# Results for selenium-doped crystals: substitution energy and change in volume per atom

For 11 selenium-doped crystals, the substitution energy and change in volume per atom were computed with SevenNet 0.13.0 using SevenNet-0. The values are collected in the table below.

```
crystal	crystal structure	defect	substitution energy (eV)	change in volume (%)
LiNbO3	R-3	Se-doped, cell of 40 atoms	3.595	6.768
KNbO3	P4mm	Se-doped, cell of 40 atoms	4.344	5.594
Hf5C2N3	R-3m	Se-doped, cell of 30 atoms	3.179	4.240
Nb4O5	P4_2/nmc	Se-doped, cell of 36 atoms	4.884	3.784
LaCl3	P6_3/m	Se-doped, cell of 24 atoms	2.390	1.880
LaCuSO	P4/nmm	Se-doped, cell of 32 atoms	0.111	1.028
Sr3P4	Fdd2	Se-doped, cell of 28 atoms	-0.382	1.016
NaS2	I-42d	Se-doped, cell of 24 atoms	0.048	0.980
InAs	zinc blende	Se-doped, cell of 32 atoms	-0.398	0.667
Al2AsP	Pm	Se-doped, cell of 24 atoms	-0.493	-0.325
ZnTe	zinc blende	Se-doped, cell of 32 atoms	-0.330	-1.274
```

Where the change in volume per atom is larger, the substitution energy is usually higher too. The tendency is not without exceptions. Thus Se-doped LiNbO3 has a larger change in volume per atom than Se-doped Nb4O5 (6.768 % against 3.784 %), yet its substitution energy is lower: 3.595 eV compared with 4.884 eV.

A further exception is provided by Se-doped InAs and Se-doped ZnTe. Although Se-doped InAs has the larger change in volume per atom (0.667 % against −1.274 %), its substitution energy is lower than that of Se-doped ZnTe (−0.398 eV against −0.330 eV). The largest change in volume per atom in the table, 6.768 %, belongs to Se-doped LiNbO3, whereas Se-doped ZnTe has the smallest, −1.274 %. Averaged over the 3 crystals that contain niobium, the change in volume per atom is 5.382 %, whereas the others average 1.026 %. Defect energies in this section are for neutral defects, with atoms exchanged with the pure elements.